Calculated work function and density of states near the Fermi level of films that contain molybdenum

Listed are 13 films that contain molybdenum together with their work function and density of states near the Fermi level. The values were calculated in VASP with r2SCAN. The calculations start from structures that had already been relaxed at the PBEsol level.

| crystal | crystal structure | film | work function (eV) | DOS within 0.2 eV of the Fermi level (states/eV per atom) |
|---|---|---|---|---|
| WMoO5(010) | Amm2 | 3.7 Å | 4.859 | 0.342 |
| AlMoSi(0001) | P3_212 | 8.8 Å | 4.060 | 0.566 |
| Al5Mo(10-10) | P6_322 | 4.2 Å | 4.423 | 0.577 |
| Al12Mo(001) | Im-3 | 3.8 Å | 4.232 | 0.629 |
| HfMoN2(11-20) | P-6m2 | 7.4 Å | 3.982 | 0.635 |
| MoSiAs(001) | – | 8 Å, As at the surface | 4.779 | 0.642 |
| NbW2Mo(010) | Cmm2 | 9.0 Å | 4.677 | 0.690 |
| CrMo(010) | Cmmm | 12.8 Å | 4.619 | 0.742 |
| WMoO4(010) | Cmmm | 3.5 Å | 5.641 | 0.772 |
| W4Mo(010) | Fmmm | 6.7 Å | 4.904 | 0.838 |
| TaW2Mo(010) | Cmm2 | 6.8 Å | 4.830 | 0.875 |
| Ru3Mo(0001) | P6_3/mmc | 8.6 Å | 4.657 | 0.969 |
| WMo2(100) | Fmmm | 4.7 Å | 3.987 | 1.340 |

With 1.340 states/eV per atom, WMo2(100) shows the highest density of states near the Fermi level of the set, while WMoO5(010), with 0.342 states/eV per atom, shows the lowest. No consistent relation between the density of states near the Fermi level and the work function can be seen in these data. With almost equal density of states near the Fermi level, namely 0.635 states/eV per atom for HfMoN2(11-20) and 0.642 states/eV per atom for MoSiAs(001), the two crystals nevertheless show a clear difference in work function: 3.982 eV and 4.779 eV.